### The net spin moment per atom and density of states near the Fermi level of crystals of space group R3m

We look at the net spin moment per atom and density of states near the Fermi level of 10 crystals of space group R3m. The numbers are calculated, not measured. The method is AM05, and the program is SIESTA 5.4.2. The atomic positions and cells had already been relaxed with PBE.

```
crystal      net moment per atom (μB)  DOS within 0.2 eV of the Fermi level (states/eV per atom)
Al2CoCu                          0.24                                                        0.8
Cs2MoBr3Cl3                      0.22                                                        0.7
VCrCN                            0.40                                                        0.7
Na2MoBr3Cl3                      0.22                                                        0.6
CrMoCN                           0.32                                                        0.4
CrRuCN                           0.34                                                        0.8
RuBiO3                           0.00                                                        0.7
CrWCN                            0.25                                                        0.3
K2MoBr3Cl3                       0.22                                                        0.6
MnBiO3                           0.80                                                        0.1
```

The range of the net spin moment per atom runs from 0.00 μB for RuBiO3 to 0.80 μB for MnBiO3. Compare the density of states near the Fermi level with the net spin moment per atom. No clear pattern connects the two in this table.